# Calculated band gaps for crystals of four elements

The table covers 17 crystals of four elements. Its columns give the band gaps, computed with RPBE in PySCF 2.15.1. Before these calculations, each crystal structure had been relaxed with PBE. Unlike the other values, the mean atomic mass is simply worked out from the formula.

| crystal | structure | mean atomic mass (u) | band gap (eV) |
|---|---|---|---|
| SnBiSbTe4 | P2 | 137.12 | 0.00 |
| YbMnReSb2 | P3m1 | 131.54 | 0.00 |
| GeBiSbTe4 | P2 | 130.54 | 0.00 |
| Cd2BiPTe6 | P31m | 123.04 | 0.00 |
| CdHg5Se3S3 | Pm | 120.70 | 0.00 |
| CsGeI2Br | Pmmm | 107.85 | 1.73 |
| CsGeI2Br | Fmmm | 107.85 | 1.42 |
| Ag6BiSbSe6 | R3 | 103.70 | 0.75 |
| HfPtSe2S2 | Imm2 | 99.27 | 0.48 |
| VFeIrGe | F-43m | 92.91 | 0.00 |
| TaPb2BiO6 | Fm-3m | 90.03 | 0.80 |
| AlInSbP | Pmm2 | 73.63 | 0.24 |
| VFeCoGe | F-43m | 59.59 | 0.00 |
| Ba2ZrTiO6 | P4mm | 50.97 | 2.33 |
| Ba2ZrTiO6 | Pmm2 | 50.97 | 2.18 |
| BaSrTi2O6 | P4mm | 41.67 | 1.80 |
| Sr2ZrTiO6 | Fm-3m | 41.03 | 2.40 |

Split the table in two. The 3 crystals that contain zirconium have a mean band gap of 2.30 eV. The others have a mean of 0.52 eV. Compare the mean atomic mass with the band gap. In most cases the crystal whose mean atomic mass is higher has the smaller band gap. CsGeI2Br (Pmmm) is an exception. Its mean atomic mass is higher than that of VFeCoGe (107.85 u against 59.59 u). Yet its band gap is larger: 1.73 eV against 0.00 eV. Likewise, compare CsGeI2Br (Fmmm) with AlInSbP. With 107.85 u, CsGeI2Br (Fmmm) has the higher mean atomic mass, while AlInSbP has 73.63 u. Still, the band gap of CsGeI2Br (Fmmm) is larger: 1.42 eV, whereas AlInSbP has 0.24 eV.

RPBE usually gives band gaps that are smaller than those measured.